Here we collect 12 crystals of space group P-6m2 that contain hydrogen together with their density and minimum optical phonon frequency. Every value was calculated with PBEsol, using VASP 6.6.1.

| crystal | density (g/cm³) | min. optical phonon at Γ (cm⁻¹) |
|---|---|---|
| VSnH | 7.657 | 193 |
| YHSe | 5.840 | 191 |
| BaScSiH | 4.020 | 132 |
| CaScSiH | 2.551 | 115 |
| SrScGeH | 4.226 | 102 |
| BaScGeH | 4.861 | 98 |
| CaScGeH | 3.506 | 93 |
| BaYSiH | 4.376 | 82 |
| CaYGeH | 3.895 | −53 |
| CdAgHCO3 | 5.592 | −173 |
| RbCdHCO3 | 4.322 | −230 |
| CsCdHCO3 | 4.659 | −257 |

The density ranges from 2.551 g/cm³ for CaScSiH up to 7.657 g/cm³ for VSnH. Knowing the density of a crystal in this table tells us little about its minimum optical phonon frequency.

The table lists the phonon frequencies of the structure. Any frequency shown with a minus sign is in fact imaginary, and its presence means that this form of the structure is not stable.